For 13 films that contain carbon we have calculated the density of states near the Fermi level and work function with rev-vdW-DF2, and the runs were done in CP2K 2026.2. The results are tabulated below. Before these calculations, all structures were relaxed with r2SCAN.

```
crystal          crystal structure   film  DOS within 0.2 eV of the Fermi level (states/eV per atom)  work function (eV)
TaNbC(11-20)                  P3m1  6.2 Å                                                      0.931               3.808
Hf2SiC(100)                   Imm2  9.3 Å                                                      0.728               4.102
TaNbCN(11-20)                 P3m1  6.0 Å                                                      0.634               4.516
Ta2C(11-20)              CdI2 type  7.7 Å                                                      0.616               3.885
Nb2PC(11-20)              P6_3/mmc  4.9 Å                                                      0.529               4.570
Ta2CN(110)                  Cmc2_1  8.2 Å                                                      0.431               3.309
WMo2C3(010)                     Cm  8.7 Å                                                      0.422               4.475
Hf2TiCN2(11-20)               P3m1  9.5 Å                                                      0.391               3.541
Si3Ge2C(11-20)                P3m1  5.5 Å                                                      0.388               4.934
Ti3CN2(010)                   Cmmm  6.4 Å                                                      0.280               3.679
HfTaNbC3(010)                 Imm2  6.7 Å                                                      0.277               3.575
TaC(110)               zinc blende  5.1 Å                                                      0.261               4.279
HfTiNbC3(110)                 I4mm  8.9 Å                                                      0.239               4.246
```

No obvious pattern links the density of states near the Fermi level of these crystals to their work function. With a density of states near the Fermi level of 0.391 states/eV per atom, Hf2TiCN2(11-20) is very near Si3Ge2C(11-20) at 0.388 states/eV per atom. The work function is another matter: 3.541 eV against 4.934 eV.